**Worked example with crystals of space group P6_3/m and their formation energies**

We calculated the formation energies for 11 crystals of space group P6_3/m and collected the results in the table below. The method was r2SCAN, and the program was GPAW 26.7.0. We did not calculate the mean atomic mass. It came straight from the formula of each crystal.

| crystal | formation energy (eV/atom) | mean atomic mass (u) |
|---|---|---|
| SiSb2O7 | -1.651 | 38 |
| Ge3N4 | -0.145 | 39 |
| Ge3P4 | 0.254 | 49 |
| Sr3CrN3 | -0.965 | 51 |
| Sn3N4 | 0.190 | 59 |
| Sn3P4 | 0.228 | 69 |
| Ge3As4 | 0.214 | 74 |
| Sn3As4 | 0.144 | 94 |
| Nb3Te4 | -0.574 | 113 |
| Sn3Sb4 | 0.217 | 120 |
| Ta3Te4 | -0.362 | 150 |

The highest formation energy in the table belonged to Ge3P4, with 0.254 eV/atom, and the lowest to SiSb2O7, with -1.651 eV/atom. We also compared the formation energy with the mean atomic mass, but in this table the two showed no clear relation.